# Mean nearest-neighbour distance, electron affinity and ionisation energy across a set of films that contain arsenic

Here we collect 10 films that contain arsenic and list their mean nearest-neighbour distance, electron affinity and ionisation energy. All values were calculated with PBEsol, using the unnamed plane-wave code.

| crystal | crystal structure | film | mean nearest-neighbour distance (Å) | electron affinity (eV) | ionisation energy (eV) |
|---|---|---|---|---|---|
| CoAs2O6(11-20) | P-31m | 4.8 Å | 1.7874 | 6.0 | 6.2 |
| GaAlAs2(110) | I-42d | 14.0 Å | 2.4399 | 4.4 | 5.1 |
| Ga3In2As5(100) | I-4m2 | 4.1 Å | 2.4466 | 3.9 | 5.1 |
| Zn2GeSnAs4(100) | I-4 | 8.6 Å | 2.4476 | 4.7 | 4.9 |
| AlGa4InAs6(010) | Cm | 18.2 Å | 2.4543 | 4.2 | 5.0 |
| ZnInAsTe(11-20) | R3m | 4.3 Å | 2.4877 | 3.6 | 5.2 |
| GaInAs2(11-20) | P3m1 | 6.2 Å | 2.5050 | 4.4 | 5.3 |
| Ga2InSb2As(11-20) | P3m1 | 6.5 Å | 2.5933 | 4.6 | 4.7 |
| AlIn2Sb2As(100) | Imm2 | 6.6 Å | 2.5949 | 4.6 | 4.7 |
| BaMg2As2(11-20) | P-3m1 | 8.9 Å | 2.7429 | 2.8 | 4.1 |

The ionisation energy runs from 4.1 eV for BaMg2As2(11-20) up to 6.2 eV for CoAs2O6(11-20). Here ionisation energy and mean nearest-neighbour distance tend to go in opposite directions: where the ionisation energy is higher, the mean nearest-neighbour distance is mostly smaller. GaInAs2(11-20) and Zn2GeSnAs4(100) run against this: GaInAs2(11-20) has the higher ionisation energy (5.3 eV against 4.9 eV), yet its mean nearest-neighbour distance is larger (2.5050 Å against 2.4476 Å).